Here are 10 point defects in crystals that contain nitrogen with their change in volume per atom and distance to the site's neighbours. These values come from PET-MAD-S 1.6 calculations run in UPET.

| crystal | crystal structure | defect | change in volume (%) | mean distance to neighbours (Å) |
|---|---|---|---|---|
| Sc2GaInN4 | P3m1 | O-doped, cell of 32 atoms | −0.14 | 2.1852 |
| Sc3GaN4 | Pmmm | 12.5% O | 0.00 | 2.2707 |
| Hf2TiNb3N6 | P3m1 | 4.17% O | 0.10 | 2.2694 |
| Ta2Mo2CN | I-4m2 | Ti-doped, cell of 30 atoms | 0.25 | 2.1080 |
| Lu3Sc2N5 | R-3m | 6.67% O | 0.35 | 2.3868 |
| WMo3N4 | P-6m2 | 6.25% O | 0.38 | 2.2562 |
| Ti4CN3 | Pm-3m | 6.25% Nb | 0.68 | 2.1799 |
| TiNb2CN2 | Imm2 | 25% Hf | 1.14 | 2.2318 |
| Al3GaP2N2 | P3m1 | In-doped, cell of 32 atoms | 1.96 | 2.2047 |
| MoN | P6_3/mmc | 6.25% Sb | 2.70 | 2.4022 |

If you compare the distance to the site's neighbours column with the change in volume per atom column, there is no clear pattern between them in this set. If you sort by change in volume per atom, MoN with 6.25% Sb comes out on top with 2.70 % and O-doped Sc2GaInN4 at the bottom with −0.14 %.